Computed maximum atomic spin moment and density of states near the Fermi level for point defects in crystals that contain cobalt

Using the unnamed code with HSEsol, the maximum atomic spin moment and density of states near the Fermi level were computed for 6 point defects in crystals that contain cobalt. The table below summarises the results. Before these calculations, the structures had been relaxed using r2SCAN.

| crystal | crystal structure | defect | max. spin moment of an atom (μB) | DOS within 0.4 eV of the Fermi level (states/eV per atom) |
|---|---|---|---|---|
| MnCo2Si | Heusler | Ga-doped, cell of 32 atoms | 3.46 | 0.321 |
| TaAlCo2 | Heusler | middle pair of Ir dopants, cell of 32 atoms | 1.52 | 0.151 |
| Co | fcc | Cd-doped, cell of 27 atoms | 2.04 | 0.310 |
| AlFeCo2 | Heusler | Ga-doped, cell of 32 atoms | 3.16 | 0.420 |
| In2CoAu2 | P3m1 | Li-doped, cell of 30 atoms | 2.04 | 0.249 |
| Al6Co3NiRu2 | Pmmm | Ga-doped, cell of 24 atoms | 1.22 | 0.265 |

The highest density of states near the Fermi level in the table was that of Ga-doped AlFeCo2 (0.420 states/eV per atom), and the lowest was that of TaAlCo2 (middle pair of Ir dopants) (0.151 states/eV per atom). Crystals with a higher density of states near the Fermi level tended to have a larger maximum atomic spin moment as well. This tendency did not hold for Ga-doped AlFeCo2 and Ga-doped MnCo2Si. Although Ga-doped AlFeCo2 had the higher density of states near the Fermi level (0.420 states/eV per atom against 0.321 states/eV per atom), its maximum atomic spin moment of 3.16 μB was smaller than the 3.46 μB of Ga-doped MnCo2Si.